For 9 point defects in crystals that contain silicon we calculated the outward shift of the neighbours and maximum shift of a host atom with PET-OMat-S in UPET, and the table collects the results.

```
crystal   crystal structure                                                      defect  mean outward shift of neighbours (Å)  max. shift of a host atom (Å)
Si2GeC                P-4m2                                Ge vacancy, cell of 31 atoms                                 −0.24                           0.47
Si4Ge3C                  Pm                  Si vacancy (site 1 of 8), cell of 31 atoms                                 −0.23                           0.50
SiC                wurtzite                          C-on-Si antisite, cell of 36 atoms                                 −0.21                           0.21
Si2Ge5Sn                R3m                  Ge vacancy (site 4 of 5), cell of 31 atoms                                 −0.21                           0.40
Si2GeSn                P3m1                         Si-on-Sn antisite, cell of 36 atoms                                 −0.18                           0.18
Si7Ge                   R3m                                Ge vacancy, cell of 31 atoms                                 −0.17                           0.23
SiGeN2O                  Cm         N vacancy (next to 2 Ge and 1 Si), cell of 29 atoms                                 −0.08                           0.20
ZrTi3Si8               Amm2  Si vacancy (next to 2 Si, 4 Ti and 2 Zr), cell of 35 atoms                                 −0.05                           0.40
Si2Ge3Sn               P3m1           Sn-on-Ge antisite (site 2 of 6), cell of 48 atoms                                  0.11                           0.16
```

Of all the crystals here, the Si vacancy in Si4Ge3C has the largest maximum shift of a host atom, at 0.50 Å, and the Sn-on-Ge antisite in Si2Ge3Sn has the smallest, at 0.16 Å. Roughly speaking, the crystals with the larger maximum shift of a host atom are the ones with the smaller outward shift of the neighbours, though there are exceptions.

Not every pair fits. For the Si vacancy in ZrTi3Si8 the maximum shift of a host atom is 0.40 Å and for the Si-on-Sn antisite in Si2GeSn it is 0.18 Å, so the Si vacancy in ZrTi3Si8 is ahead there. Its outward shift of the neighbours, however, is larger: −0.05 Å for the Si vacancy in ZrTi3Si8, −0.18 Å for the Si-on-Sn antisite in Si2GeSn. Group the crystals into those that contain carbon, 3 of them, and the others. The mean maximum shift of a host atom is 0.39 Å for the first group and 0.26 Å for the second.